## Results for crystals of space group C2/m: minimum direct gap and effective hole mass

The table lists the minimum direct gap and effective hole mass of 11 crystals of space group C2/m, calculated with SCAN in VASP 6.6.1. The geometries used here came from an earlier relaxation with r2SCAN. The mean atomic mass was derived from the formula rather than computed.

```
crystal    mean atomic mass (u)  minimum direct gap (eV)  hole mass (mₑ)
TaGaO4                     52.4                     4.85             2.7
TiO2                       26.6                     3.34             3.8
Zr2HfSiO8                  43.1                     2.98             2.4
VGaO4                      30.8                     2.60             2.1
HfTi2SiO8                  35.9                     2.24             2.3
TaSN                       75.7                     1.88             1.1
YSc2AlN4                   32.7                     1.65             0.4
Y2Sc2GaN5                  40.7                     1.64             0.5
Y2Sc2InN5                  45.3                     1.60             0.6
Y2Sc2AlN5                  36.5                     1.45             0.4
TaSeN                      91.3                     1.03             0.8
```

On the whole, the minimum direct gap rose with the effective hole mass, though not in every case. One exception was TaSeN: its effective hole mass was larger than that of YSc2AlN4 (0.8 mₑ against 0.4 mₑ), yet its minimum direct gap was smaller (1.03 eV against 1.65 eV). For the crystals that contain oxygen, 5 in all, the mean effective hole mass came to 2.7 mₑ. The others averaged 0.6 mₑ.